Crystals that contain rhenium: computed volume per atom and density of states near the Fermi level

For 6 crystals that contain rhenium, the volume per atom and density of states near the Fermi level given here come from PW91 calculations run in SIESTA. The formula alone fixes the mean atomic mass, so this column is not a computed result.

```
crystal    structure  mean atomic mass (u)  volume per atom (Å³)  DOS within 0.2 eV of the Fermi level (states/eV per atom)
ReW        CsCl type                 185.0                  15.7                                                       0.90
ZnRe       CsCl type                 125.8                  14.0                                                       0.86
Re7W            Pmmm                 185.9                  15.2                                                       0.84
LiReBiSb      I4/mmm                 131.0                  22.6                                                       0.70
Ba2HfReO6     P4/mmm                  73.5                  14.0                                                       0.26
ReB2        P6_3/mmc                  69.3                   9.2                                                       0.21
```

The volume per atom tends to follow the mean atomic mass: a higher mean atomic mass usually comes with a larger volume per atom. Compare Re7W with LiReBiSb: the mean atomic mass is 185.9 u against 131.0 u, while the volume per atom is 15.2 Å³ against 22.6 Å³, so the volume per atom of Re7W is smaller despite its higher mean atomic mass. Among these crystals, the largest volume per atom belongs to LiReBiSb and the smallest volume per atom to ReB2.